**Data on densities of states near the Fermi level for crystals that contain nitrogen**

Calculations with PBEsol in FLEUR MaX-R8.1 supplied the densities of states near the Fermi level shown here for 8 crystals that contain nitrogen. All crystal structures had been relaxed with r2SCAN before these calculations. Only the formula is needed for the mean atomic mass, so it is not a result of the calculations.

```
crystal           mean atomic mass (u)  DOS within 0.2 eV of the Fermi level (states/eV per atom)
RuWCN (P6_3mc)                    77.7                                                      0.621
TaMo3N4 (P2/m)                    65.6                                                      0.477
TaNb4N5 (Amm2)                    62.3                                                      0.110
NbMo3N4 (P2/m)                    54.6                                                      0.487
Ti4Mo2CN (P-3m1)                  51.2                                                      0.889
TiNb4CN4 (C2/m)                   48.8                                                      0.411
Nb3VCN3 (Pmm2)                    48.0                                                      0.542
ZrTi4N5 (I4/m)                    35.3                                                      0.421
```

Values of density of states near the Fermi level range from 0.110 states/eV per atom for TaNb4N5 up to 0.889 states/eV per atom for Ti4Mo2CN. No clear relation between density of states near the Fermi level and mean atomic mass appears in this table. Of the entries, 4 contain carbon. Their mean density of states near the Fermi level is 0.616 states/eV per atom, against 0.374 states/eV per atom for the remainder.